The following table gives the mean nearest-neighbour distance, band gap and electron affinity for 8 films that contain magnesium. These values come from HSE06 calculations carried out in the unnamed plane-wave code.

```
crystal             crystal structure    film  mean nearest-neighbour distance (Å)  band gap (eV)  electron affinity (eV)
BaMg2As2(11-20)                 P-3m1  11.2 Å                                 2.77           1.67                    2.66
Mg2Cd3Te3Se2(010)                  Cm   8.9 Å                                 2.64           2.65                    3.50
Mg6Se5S(010)                     C2/m  17.2 Å                                 2.63           2.05                    3.44
Mg2CdSe3(010)                      Cc  19.0 Å                                 2.56           2.99                    3.74
Mg2Zn3TeSe4(11-20)                R3m   6.2 Å                                 2.47           3.05                    3.25
La2MgHfO6(11-20)                  R-3   5.7 Å                                 2.06           4.87                    1.53
MgTiO3(11-20)                     R3c   7.6 Å                                 1.86           4.77                    3.25
MgVO3(010)                       Cmcm  10.1 Å                                 1.81           3.72                    2.94
```

- La2MgHfO6(11-20) has the largest band gap in the table, and BaMg2As2(11-20) has the smallest band gap.
- The mean nearest-neighbour distance mostly decreases as the band gap increases.
- The trend does not hold for La2MgHfO6(11-20) and MgVO3(010). Although the band gap of La2MgHfO6(11-20) is larger (4.87 eV compared with 3.72 eV), its mean nearest-neighbour distance is larger, at 2.06 Å against 1.81 Å.
- Separating the 3 crystals that contain oxygen from the rest gives a mean band gap of 4.45 eV for this group and 2.48 eV for the remainder.